For 15 fluorine vacancies I calculated the defect formation energy and gap between filled and empty levels with PBE, using VASP 6.6.1, and collected the results in the table below.

```
crystal  crystal structure                                                                defect  defect formation energy (eV)  gap between filled and empty levels (eV)
BaSrF4                R-3m                             F vacancy (4-fold site), cell of 23 atoms                         6.443                                     0.423
K3CO3F                R-3c                                           F vacancy, cell of 31 atoms                         6.388                                     0.264
LiHF2                 R-3m   F vacancy, −2% biaxial strain in the (0001) plane, cell of 31 atoms                         6.316                                     2.504
CaClF                    –                      F vacancy (site 1 of 3), sheet, cell of 35 atoms                         6.285                                     0.000
KH3F4                 R-3c                             F vacancy (next to 3 H), cell of 31 atoms                         6.196                                     0.911
Na5AgF6               P2/m                             F vacancy (site 3 of 4), cell of 23 atoms                         5.877                                     0.000
Mg3ZnF8               Pmmm                             F vacancy (site 2 of 4), cell of 35 atoms                         5.540                                     0.312
MgMnF4                Cmmm                   F vacancy (next to 1 Mg and 2 Mn), cell of 23 atoms                         5.518                                     0.648
CsP4F13                I-4                             F vacancy (site 3 of 4), cell of 35 atoms                         4.600                                     0.000
TlBiF4                P2_1                             F vacancy (site 2 of 4), cell of 23 atoms                         4.444                                     0.878
AgHF2                 R-3m                                           F vacancy, cell of 51 atoms                         3.807                                     0.096
MgF2              P4_2/mnm  F vacancy, +1.5% biaxial strain in the (001) plane, cell of 23 atoms                         1.471                                     0.475
InF3                  R-3c                                           F vacancy, cell of 31 atoms                         1.300                                     0.000
Na3ZrF8               Cmcm                   F vacancy (next to 1 Na and 1 Zr), cell of 23 atoms                         1.065                                     0.112
CaF2                I4/mmm    F vacancy, +1% biaxial strain in the (001) plane, cell of 23 atoms                         0.669                                     0.572
```

In this table I can't see any clear relation between gap between filled and empty levels and defect formation energy. The highest defect formation energy in the table belongs to the F vacancy in BaSrF4 (6.443 eV). The lowest belongs to the F vacancy in CaF2 (0.669 eV).

These are neutral defects, with energies given for exchange of atoms with the pure elements.